For this exercise we take 8 crystals that contain hafnium and tabulate their volume per atom and Fermi velocity, values that were calculated with r2SCAN using the unnamed code.

| crystal | volume per atom (Å³) | mean Fermi velocity (×10⁵ m/s) |
|---|---|---|
| HfWC2 (P-3m1) | 11.85 | 4.019 |
| HfMoSi (P3m1) | 17.74 | 4.025 |
| ZrHfCN (P3m1) | 12.33 | 5.603 |
| Hf2PC (R3m) | 19.39 | 4.086 |
| Hf2PC (P-3m1) | 15.16 | 3.619 |
| Hf2CN (R3m) | 15.16 | 5.545 |
| ZrHf (WC type) | 22.93 | 3.715 |
| HfAlW (P-6m2) | 17.56 | 6.521 |

The Fermi velocity does not follow the volume per atom in any obvious way here. The volume per atom ranges from 11.85 Å³ for HfWC2 up to 22.93 Å³ for ZrHf.